For 13 crystals of space group Pm, the effective electron mass, volume per atom and density were calculated with PBEsol, using GPAW 26.7.0, and the results are collected in the following table. Of the quantities listed, only the mean atomic mass is independent of the calculations, since it is fixed by the formula.

\begin{tabular}{lrrrr}
\hline
crystal & electron mass (mₑ) & volume per atom (Å³) & density (g/cm³) & mean atomic mass (u) \\
\hline
Rb2TaNbO6 & 0.527 & 13.3 & 6.8 & 54.08 \\
GeSn5N8 & 0.116 & 15.6 & 5.9 & 55.59 \\
Si2GeSnO8 & 0.327 & 9.3 & 5.6 & 31.29 \\
AlGaInAs3 & 0.033 & 24.6 & 4.9 & 72.72 \\
Cs4Pb4BrCl11 & 0.758 & 32.7 & 4.6 & 91.51 \\
Mg4ZnCdAs4 & 0.052 & 20.6 & 4.6 & 57.47 \\
Ba4Cl3F5 & 0.722 & 23.2 & 4.5 & 62.56 \\
Ba4Cl5F3 & 0.851 & 24.9 & 4.4 & 65.30 \\
Cs4ZnHgCl8 & 0.759 & 33.9 & 3.8 & 77.23 \\
Si5GeN8 & 0.470 & 10.9 & 3.5 & 23.22 \\
Si11Ge5 & 0.265 & 20.9 & 3.3 & 42.01 \\
Mg2ZnCdS4 & 0.208 & 22.2 & 3.3 & 44.33 \\
K2GeSnCl6 & 1.331 & 29.1 & 2.8 & 48.22 \\
\hline
\end{tabular}

Crystals with a higher mean atomic mass tend, on the whole, to have a larger volume per atom as well. Rb2TaNbO6 departs from this trend. Its mean atomic mass is higher than that of Si11Ge5 (54.08 u against 42.01 u), yet its volume per atom is smaller (13.3 Å³ against 20.9 Å³). The 5 crystals that contain chlorine have a mean volume per atom of 28.8 Å³, compared with 17.2 Å³ for the remainder.